## Computed maximum gap near the Fermi level, distance to the site's neighbours and change in volume per atom for beryllium-doped crystals

For this table we took 8 beryllium-doped crystals and ran PBEsol calculations in the unnamed plane-wave code to get their maximum gap near the Fermi level, distance to the site's neighbours and change in volume per atom.

| crystal | crystal structure | defect | max. gap near the Fermi level (eV) | mean distance to neighbours (Å) | change in volume (%) |
|---|---|---|---|---|---|
| MgSiP2 | I-42d | Be-doped, cell of 40 atoms | 1.20 | 2.26 | -2.0 |
| SiC | P6_3mc | Be-doped, cell of 48 atoms | 1.43 | 1.90 | -0.3 |
| GaSb | zinc blende | Be-doped, cell of 32 atoms | 0.25 | 2.45 | -2.1 |
| SiO2 | P4_2/mnm | Be-doped, cell of 48 atoms | 5.46 | 1.82 | -0.1 |
| LiO | P6_3/mmc | Be-doped, cell of 32 atoms | 1.96 | 1.90 | 1.7 |
| GaP | zinc blende | Be-doped, cell of 32 atoms | 1.43 | 2.18 | -1.9 |
| ZnS | P6_3mc | Be-doped, cell of 32 atoms | 2.26 | 2.16 | -1.8 |
| InB2N3 | Cmc2_1 | Be-doped, cell of 48 atoms | 1.01 | 1.76 | 0.9 |

Looking down the change in volume per atom column, Be-doped LiO came out on top with 1.7 %, while Be-doped GaSb was at the other end with -2.1 %. We saw change in volume per atom run against distance to the site's neighbours in the main, so that a larger distance to the site's neighbours usually went with a smaller change in volume per atom. One exception was Be-doped LiO against Be-doped SiO2. Be-doped LiO had the larger distance to the site's neighbours (1.90 Å against 1.82 Å), yet its change in volume per atom was larger, 1.7 % against -0.1 %.